# Calculated mean nearest-neighbour distance and density of crystals of four elements

The mean nearest-neighbour distance and density in this table were calculated for 19 crystals of four elements with SevenNet-0. The calculations were run in SevenNet 0.13.0.

| crystal | structure | mean nearest-neighbour distance (Å) | density (g/cm³) |
|---|---|---|---|
| Cd2Pb8Te5S5 | Cm | 2.911 | 7.251 |
| Zr4Cu4HgGe | Cmmm | 2.628 | 8.546 |
| V2Fe2BiSb | P-4m2 | 2.536 | 8.843 |
| YVCoAu | Amm2 | 2.484 | 8.588 |
| TiTaNbC3 | P-3m1 | 2.210 | 9.025 |
| Ba3Ta2CdO9 | P-3m1 | 2.201 | 7.577 |
| Sr2HfNbO6 | P2_1/c | 2.172 | 6.566 |
| Sr2CuSbO6 | Fm-3m | 2.165 | 5.919 |
| BaSr2Ru3O9 | P4/mmm | 2.158 | 6.526 |
| VWCN | R3m | 2.071 | 11.085 |
| Sc2TiBiO6 | R3 | 2.069 | 5.761 |
| LaScGa2O6 | P4/mmm | 2.069 | 6.087 |
| Sc2AlGaN4 | P3m1 | 1.992 | 3.919 |
| ZrSi5Ge2C4 | P3m1 | 1.989 | 4.093 |
| Sr5SbP2O12 | P2/m | 1.959 | 5.310 |
| MnFe2NiB4 | Pm | 1.955 | 6.921 |
| ScGa2InO6 | P1 | 1.948 | 5.259 |
| Si3Ge2SnN8 | C2 | 1.782 | 4.839 |
| LaScSi2O7 | C2 | 1.749 | 4.064 |

As a rule, though with some exceptions, the crystals with the higher densities also have the larger mean nearest-neighbour distances. Not every pair follows the pattern. For VWCN and Cd2Pb8Te5S5, the densities are 11.085 g/cm³ and 7.251 g/cm³, so VWCN has the higher density, yet the mean nearest-neighbour distances are 2.071 Å and 2.911 Å, and the mean nearest-neighbour distance of VWCN is the smaller one.